# Results for crystals of space group Fmm2 that contain nitrogen: lattice parameter a, bulk modulus and shear modulus

Below are the calculated lattice parameter a, bulk modulus and shear modulus of 9 crystals of space group Fmm2 that contain nitrogen. The calculations used PET-MAD-S 1.6 as implemented in UPET 0.3.1.

```
crystal      a (Å)  bulk modulus (GPa)  shear modulus (GPa)
WMo3N4        5.71               291.3                116.7
Ta2W2CN3      5.71               283.2                180.2
Ta2W2C3N      5.73               280.6                182.1
TaNb7N8       5.91               263.9                201.5
Ta4CN3        5.76               262.7                209.7
Ta4C3N        5.72               234.7                131.7
Al2GaBN4      5.95               221.3                125.2
Sc6GaInN8     7.34               157.7                 70.7
K2Na2Pb2PN3   8.29                33.3                 12.2
```

As a rule, though not without exceptions, the bulk modulus is lower for crystals whose lattice parameter a is larger. The comparison of TaNb7N8 with Ta4C3N runs against the tendency: the lattice parameter a of TaNb7N8 is larger (5.91 Å against 5.72 Å), whereas its bulk modulus is higher (263.9 GPa against 234.7 GPa). Of the crystals in the table, 5 contain tantalum. Their mean lattice parameter a is 5.77 Å, against 6.82 Å for the others.